For 7 crystals of space group Imma that contain oxygen, the minimum direct gap, bulk modulus and Young's modulus given here were obtained from calculations with r2SCAN, performed in the unnamed code.

```
crystal   minimum direct gap (eV)  bulk modulus (GPa)  Young's modulus (GPa)
GaInCdO4                      1.7               159.6                 145.43
ScZnAlO4                      4.0               180.9                 233.22
Mg2SnO4                       3.5               146.5                 191.99
YAlO3                         5.0               207.3                 274.76
ZnAlInO4                      2.8               174.8                 215.92
ZnAlGaO4                      4.0               204.6                 253.49
MgGa2O4                       3.4               196.6                 259.45
```

The values of the minimum direct gap span the interval between 1.7 eV, found for GaInCdO4, and 5.0 eV, found for YAlO3. Crystals with a higher Young's modulus generally have a larger minimum direct gap as well, although the relation is not strict. One deviation concerns MgGa2O4 and ScZnAlO4. The Young's modulus is higher for MgGa2O4, at 259.45 GPa against 233.22 GPa, but the minimum direct gap of MgGa2O4, 3.4 eV, is smaller than that of ScZnAlO4, 4.0 eV. The 4 crystals that contain aluminium have a mean minimum direct gap of 4.0 eV, while the remaining crystals have a mean of 2.9 eV.